Calculated outward shift of the neighbours and maximum shift of a host atom for gold vacancies

Calculations with PBEsol in VASP 6.6.1 gave the outward shift of the neighbours and maximum shift of a host atom of 12 gold vacancies shown in the table.

| crystal | crystal structure | defect | mean outward shift of neighbours (Å) | max. shift of a host atom (Å) |
|---|---|---|---|---|
| In3Au2Sn | R3m | Au vacancy (next to 7 In and 1 Sn), cell of 23 atoms | -0.128 | 0.162 |
| Au5Sn | R32 | Au vacancy (next to 10 Au and 2 Sn), cell of 23 atoms | -0.053 | 0.115 |
| InAgAu3 | P3m1 | Au vacancy (next to 2 Ag, 6 Au and 3 In), cell of 29 atoms | -0.144 | 0.338 |
| Au2Bi | cubic Laves | Au vacancy, cell of 23 atoms | -0.098 | 0.107 |
| AuPt | R-3m | Au vacancy, cell of 31 atoms | -0.057 | 0.080 |
| Au3Pt | Cu3Au type | Au vacancy, cell of 31 atoms | -0.052 | 0.085 |
| Sr4Au4Bi2AsP | Imm2 | Au vacancy (next to 2 As and 1 P), cell of 23 atoms | 0.041 | 0.149 |
| MnAuSn | half-Heusler | Au vacancy, cell of 23 atoms | -0.178 | 0.263 |
| Au2S3I | R-3m | Au vacancy (6-fold site), cell of 23 atoms | -0.366 | 2.915 |
| SrAu5 | P6/mmm | Au vacancy (6-fold site), cell of 35 atoms | -0.064 | 0.160 |
| InAuSe2 | R3m | Au vacancy, cell of 27 atoms | -0.504 | 1.091 |
| K3AuGe4 | Pmmn | Au vacancy, cell of 31 atoms | 0.004 | 0.214 |

The largest value of outward shift of the neighbours belongs to the Au vacancy in Sr4Au4Bi2AsP (0.041 Å), the smallest to the Au vacancy in InAuSe2 (-0.504 Å). The data show a general tendency for maximum shift of a host atom to fall as outward shift of the neighbours rises. One exception: outward shift of the neighbours is 0.004 Å for the Au vacancy in K3AuGe4 and -0.098 Å for the Au vacancy in Au2Bi, while maximum shift of a host atom is 0.214 Å for the Au vacancy in K3AuGe4 and 0.107 Å for the Au vacancy in Au2Bi, so the maximum shift of a host atom of the Au vacancy in K3AuGe4 is larger despite its larger outward shift of the neighbours. Likewise, the Au vacancy in Sr4Au4Bi2AsP (outward shift of the neighbours 0.041 Å, maximum shift of a host atom 0.149 Å) and the Au vacancy in AuPt (outward shift of the neighbours -0.057 Å, maximum shift of a host atom 0.080 Å) do not follow the tendency: the Au vacancy in Sr4Au4Bi2AsP has the larger outward shift of the neighbours, but its maximum shift of a host atom is larger.